For 7 point defects in crystals that contain titanium, PBE calculations in Quantum ESPRESSO yield the maximum atomic spin moment and density of states near the Fermi level shown in the table.

| crystal | crystal structure | defect | max. spin moment of an atom (μB) | DOS within 0.4 eV of the Fermi level (states/eV per atom) |
|---|---|---|---|---|
| TiVO4 | Cmmm | Ti vacancy, +1% biaxial strain in the (001) plane, cell of 23 atoms | 0.00 | 0.050 |
| ZrTiCrN3 | P3m1 | Ti-on-Cr antisite, cell of 24 atoms | 1.95 | 0.402 |
| Ti2VCN2 | P-3m1 | Nb-doped, cell of 24 atoms | 0.05 | 0.463 |
| TiCrCN | R3m | C vacancy, cell of 27 atoms | 1.67 | 0.584 |
| TiFe | CsCl type | 25% Co | 0.76 | 0.603 |
| MgTiCu2 | P4/mmm | 25% Ta | 0.34 | 0.705 |
| Ti3Co20B6 | Fm-3m | Co interstitial, cell of 30 atoms | 1.65 | 1.052 |

The Co interstitial in Ti3Co20B6 has the highest density of states near the Fermi level in the table, at 1.052 states/eV per atom, and the Ti vacancy in TiVO4 the lowest, at 0.050 states/eV per atom. We see no clear trend linking the density of states near the Fermi level to the maximum atomic spin moment in these data.